### Calculated volume per atom, refractive index at 193 nm and onset of strong absorption of crystals of space group P3m1

The following table holds calculated values of the volume per atom, refractive index at 193 nm and onset of strong absorption for 6 crystals of space group P3m1. The calculations were done with HSE06 in VASP.

| crystal | volume per atom (Å³) | refractive index at 193 nm | onset of absorption above 10 per μm (eV) |
|---|---|---|---|
| Mg2HgAs2 | 21.68 | 1.205 | 1.72 |
| Mg4ZnHgAs4 | 20.88 | 1.324 | 2.03 |
| Mg2ZnAs2 | 20.06 | 1.386 | 2.52 |
| Rb2KNb3O9 | 13.41 | 2.524 | 5.03 |
| Mg5HgSe2S4 | 24.35 | 2.833 | 4.28 |
| SiC | 10.26 | 3.616 | 5.71 |

The refractive index at 193 nm ranges from 1.205 for Mg2HgAs2 to 3.616 for SiC. Where the refractive index at 193 nm is higher, the onset of strong absorption is mostly higher too. Against this tendency, Mg5HgSe2S4 has a higher refractive index at 193 nm than Rb2KNb3O9 (2.833 against 2.524) and still a lower onset of strong absorption (4.28 eV against 5.03 eV). A mean refractive index at 193 nm of 1.305 is found for the 3 crystals that contain arsenic, compared with 2.991 for the rest.